# Calculated transverse speed of sound, longitudinal speed of sound, Poisson's ratio and elastic constant C12 of crystals of two elements

The table lists the transverse speed of sound, longitudinal speed of sound, Poisson's ratio and elastic constant C12 of 17 crystals of two elements, calculated with WC in SIESTA.

```
crystal               transverse speed of sound (km/s)  longitudinal speed of sound (km/s)  Poisson's ratio  C12 (GPa)
Ga2Au (antifluorite)                              1.26                               3.246           0.4108       75.4
LaCu2 (P6/mmm)                                    1.88                               3.986           0.3569       87.8
InN (zinc blende)                                 2.66                               5.311           0.3324      110.0
CdTe (rock salt)                                  1.84                               3.670           0.3311       34.6
Pt3Ru (Cu3Au type)                                2.47                               4.889           0.3282      251.2
CdS (rock salt)                                   2.51                               4.801           0.3128       51.5
Cd2Rh (P4/mmm)                                    2.34                               4.399           0.3024       35.2
InAs (zinc blende)                                2.18                               4.083           0.2998       45.3
InSb (zinc blende)                                1.92                               3.578           0.2985       34.8
GeSn (P3m1)                                       2.17                               3.971           0.2863       36.0
VH2 (fluorite)                                    4.56                               8.246           0.2795      133.1
AlP (zinc blende)                                 4.43                               7.902           0.2709       63.6
SrO (NiAs type)                                   3.14                               5.600           0.2706       73.5
AlAs (zinc blende)                                3.29                               5.827           0.2656       53.2
NbC (rock salt)                                   5.22                               8.796           0.2285      126.7
MoSi2 (P6_222)                                    4.98                               8.182           0.2051       76.1
YN (rock salt)                                    4.64                               7.577           0.1995       82.9
```

The Poisson's ratio ranges from 0.1995 for YN to 0.4108 for Ga2Au. Where the transverse speed of sound is higher, the Poisson's ratio tends to be lower. An exception: InN has a higher transverse speed of sound than InSb (2.66 km/s against 1.92 km/s), and still its Poisson's ratio of 0.3324 is higher than that of InSb, 0.2985.